The table lists the minimum optical phonon frequency, maximum zone-centre phonon frequency without LO shift and volume per atom of 8 crystals of four elements, calculated with PBE+D3(BJ) in VASP. The mean atomic mass does not come from the calculations. It follows from the formula.

```
crystal    structure  mean atomic mass (u)  min. optical phonon at Γ (cm⁻¹)  max. phonon at Γ, no LO shift (cm⁻¹)  volume per atom (Å³)
CuAuO4F2          C2                  45.3                               81                                1141.2                13.314
Al2B2Sb3P      P-6m2                  59.0                             -402                                 935.7                20.174
Li2Be2CS        P4mm                  12.7                              199                                 737.0                 9.738
ZrTiI2N2        Pmm2                  70.2                               40                                 653.2                22.176
Al4Te2SeS         Cm                  59.3                               53                                 453.6                26.686
ZnCd2SnO4       Amm2                  59.1                               47                                 447.3                13.869
WMoTeSe3        P3m1                 107.4                               29                                 343.0                20.848
LaYGeI2          R3m                 110.8                               56                                 200.2                34.037
```

Of all entries, LaYGeI2 reaches the largest volume per atom (34.037 Å³), while Li2Be2CS stays at the smallest (9.738 Å³). The table shows a tendency for the mean atomic mass to increase with the volume per atom. Al4Te2SeS breaks the pattern relative to WMoTeSe3. Its volume per atom is larger (26.686 Å³ against 20.848 Å³), and still its mean atomic mass is lower (59.3 u against 107.4 u). By convention the table gives imaginary phonon frequencies as negative values. When one appears, we conclude that the structure is not stable in its present form.